## Point defects in crystals that contain oxygen: change in volume per atom and maximum gap near the Fermi level

The table lists the change in volume per atom and maximum gap near the Fermi level of 8 point defects in crystals that contain oxygen, calculated with HSE06 in VASP.

```
crystal  crystal structure                      defect  change in volume (%)  max. gap near the Fermi level (eV)
Zr3GeO8              I-42m   S-doped, cell of 24 atoms                 7.459                               3.946
BaTiO3                 R3m                      25% Si                 5.088                               4.574
InAgO2                R-3m  Hg-doped, cell of 28 atoms                 1.200                               1.208
AlAgO2            P6_3/mmc  Ga-doped, cell of 32 atoms                 1.170                               2.821
Y2Si2O7               C2/m                      25% Sc                -3.101                               6.690
HfO2              P4_2/nmc  Ce-doped, cell of 24 atoms                 2.708                               3.981
YVO4              I4_1/amd                      25% Ta                 2.603                               4.823
ZrO2              P4_2/nmc  Ag-doped, cell of 24 atoms                 1.726                               3.334
```

The change in volume per atom and the maximum gap near the Fermi level of these crystals do not appear to be related in any systematic way. In terms of maximum gap near the Fermi level, Y2Si2O7 with 25% Sc (6.690 eV) and Hg-doped InAgO2 (1.208 eV) mark the two ends of the range.